# Results for films with (11-20) faces: minimum direct gap, electron affinity and ionisation energy

Calculated values of minimum direct gap, electron affinity and ionisation energy follow for 20 films with (11-20) faces. Method: PBEsol. Program: GPAW. The crystal structures were relaxed beforehand with PBE.

```
crystal              crystal structure                    film  minimum direct gap (eV)  electron affinity (eV)  ionisation energy (eV)
GeSn2C(11-20)                      R3m                   6.0 Å                     0.38                    4.17                     4.3
Sc2Al5Ga3N10(11-20)                  –  8 Å, Sc at the surface                     2.28                    2.11                     4.4
InBPN(11-20)                       R3m                  10.2 Å                     0.25                    4.53                     4.8
GaInSb2(11-20)                    P3m1                   6.8 Å                     0.95                    4.40                     5.0
AlBiO3(11-20)                      R3c                   5.4 Å                     2.42                    2.62                     5.0
AlGaSbP(11-20)                     R3m                   8.3 Å                     1.12                    4.14                     5.1
Ga4SbAsP2(11-20)                     –  8 Å, As at the surface                     1.33                    3.88                     5.1
GaInAsP(11-20)                    P3m1                   6.2 Å                     1.42                    4.30                     5.4
Be2Cd2TeS3(11-20)                 P3m1                   7.8 Å                     1.68                    3.75                     5.4
AlGa2SbP2(11-20)                  P3m1                   4.1 Å                     1.71                    3.75                     5.5
GaAl3N4(11-20)                    P3m1                   4.7 Å                     1.76                    3.71                     5.5
MgZn2Te3(11-20)                   P3m1                   8.9 Å                     1.89                    3.58                     5.5
GaP(11-20)                           –   8 Å, P at the surface                     1.91                    3.88                     5.6
Cd2Hg2SeS3(11-20)                 P3m1                  10.7 Å                     1.20                    4.44                     5.6
MgBeO2(11-20)                     P3m1                   6.1 Å                     3.48                    2.19                     5.7
Cd2TeS(11-20)                      R3m                   4.4 Å                     2.01                    3.73                     5.7
GaAlP2(11-20)                     P3m1                   3.9 Å                     2.23                    3.71                     5.8
AlN(11-20)                    wurtzite                   9.4 Å                     2.94                    2.95                     5.9
ZnCdSeS(11-20)                    P3m1                   4.1 Å                     2.47                    3.69                     6.2
InGaZnO4(11-20)                    R3m                   6.7 Å                     1.54                    5.01                     6.5
```

The minimum direct gap ranges from 0.25 eV for InBPN(11-20) to 3.48 eV for MgBeO2(11-20). Crystals with a larger minimum direct gap mostly have a smaller electron affinity.

InGaZnO4(11-20) and GeSn2C(11-20) go against this. InGaZnO4(11-20) has the larger minimum direct gap (1.54 eV against 0.38 eV), yet its electron affinity is larger: 5.01 eV against 4.17 eV. For crystals that contain indium (4 of them), the average minimum direct gap is 1.04 eV. For the others it is 1.93 eV.